### Results for crystals that contain sodium: minimum direct gap and mean nearest-neighbour distance

Below are the calculated minimum direct gap and mean nearest-neighbour distance of 9 crystals that contain sodium. The calculations used r2SCAN as implemented in GPAW 26.7.0.

| crystal | minimum direct gap (eV) | mean nearest-neighbour distance (Å) |
|---|---|---|
| NaBeSb (P6_3/mmc) | 1.94 | 2.7097 |
| NaN3 (P4/mmm) | 3.13 | 1.5468 |
| Na3CaLuSe4 (P-43m) | 3.15 | 2.7767 |
| NaTi2BiO6 (R3) | 3.17 | 1.9682 |
| NaLaZr2O6 (Fm-3m) | 3.20 | 2.2257 |
| NaYS2 (R-3m) | 3.55 | 2.7888 |
| NaTaO3 (Fd-3m) | 3.61 | 2.1072 |
| NaLaHf2O6 (I-42m) | 4.63 | 2.1681 |
| Na3YCl6 (R-3) | 5.96 | 2.6749 |

In mean nearest-neighbour distance, the table spans from NaN3, at 1.5468 Å, up to NaYS2, at 2.7888 Å. Sorting the crystals by mean nearest-neighbour distance does not bring any clear order into their minimum direct gaps. With mean nearest-neighbour distances of 2.7097 Å and 2.6749 Å, NaBeSb and Na3YCl6 are almost alike in this respect, but the minimum direct gap is 1.94 eV for NaBeSb and 5.96 eV for Na3YCl6.